This entry holds the density and volume per atom of 13 crystals of two elements, as calculated with PBE+D3(BJ) in the unnamed plane-wave code. Unlike the other columns, the mean atomic mass is taken from the formula rather than calculated.

| crystal | mean atomic mass (u) | density (g/cm³) | volume per atom (Å³) |
|---|---|---|---|
| TaN (P6/mmm) | 97.5 | 14.19 | 11.4 |
| HfB4 (P6_3/mmc) | 44.3 | 8.15 | 9.0 |
| Al2Pt (antifluorite) | 83.0 | 8.11 | 17.0 |
| WS2 (R3m) | 82.7 | 7.89 | 17.4 |
| MoP (WC type) | 63.5 | 7.50 | 14.1 |
| GaSb (rock salt) | 95.7 | 6.83 | 23.3 |
| SnSe (Pnma) | 98.8 | 6.23 | 26.3 |
| ZrO2 (fluorite) | 41.1 | 6.22 | 11.0 |
| PbI2 (CdI2 type) | 153.7 | 6.10 | 41.8 |
| Ti3Al (Fm-3m) | 42.6 | 4.45 | 15.9 |
| TiSi2 (Fddd) | 34.7 | 4.24 | 13.6 |
| BN (P-3m1) | 12.4 | 2.21 | 9.3 |
| RbSi2 (P4/mmm) | 47.2 | 2.14 | 36.6 |

On the whole, the volume per atom rises with the mean atomic mass: where the mean atomic mass is higher, the volume per atom is mostly larger too. Compare TaN and RbSi2: mean atomic mass 97.5 u and 47.2 u, volume per atom 11.4 Å³ and 36.6 Å³. Here the crystal with the higher mean atomic mass has the smaller volume per atom, against the trend.

HfB4 likewise does not follow the pattern when set beside TiSi2. With 44.3 u against 34.7 u, its mean atomic mass is higher, while its volume per atom is smaller: 9.0 Å³ for HfB4 and 13.6 Å³ for TiSi2. Of all entries, PbI2 shows the largest volume per atom (41.8 Å³) and HfB4 the smallest (9.0 Å³). The mean atomic mass hardly separates TaN (97.5 u) from SnSe (98.8 u), while the volume per atom does: 11.4 Å³ compared with 26.3 Å³.